# Calculated mean nearest-neighbour distances of crystals of space group Pmm2

The values in this table come from PBE+D3(BJ) calculations in VASP and cover the mean nearest-neighbour distances of 13 crystals of space group Pmm2. The mean atomic mass in the table follows from the formula and is not a calculated result.

| crystal | mean nearest-neighbour distance (Å) | mean atomic mass (u) |
|---|---|---|
| HgSnTeSe | 2.870 | 131.5 |
| In2HSe2I | 2.511 | 85.9 |
| Mo3SnS8 | 2.425 | 55.3 |
| NbWMo2S8 | 2.409 | 60.4 |
| V2WMoS8 | 2.353 | 53.2 |
| LaVBr2N2 | 2.294 | 62.9 |
| MgSn5O6 | 2.149 | 59.5 |
| ScBiO3 | 2.146 | 60.4 |
| Al2GaInN4 | 1.858 | 36.8 |
| Al2B3As3N8 | 1.629 | 26.5 |
| B2PN | 1.557 | 16.7 |
| InB3AsN3 | 1.528 | 33.0 |
| ScB3N4 | 1.501 | 16.7 |

Of all entries, HgSnTeSe reaches the largest mean nearest-neighbour distance (2.870 Å), while ScB3N4 shows the smallest (1.501 Å). Crystals with a larger mean nearest-neighbour distance mostly have a higher mean atomic mass as well. Counter to this tendency, the mean atomic mass of Mo3SnS8 (55.3 u) is lower than that of LaVBr2N2 (62.9 u), even though the mean nearest-neighbour distance of Mo3SnS8 is larger (2.425 Å vs 2.294 Å).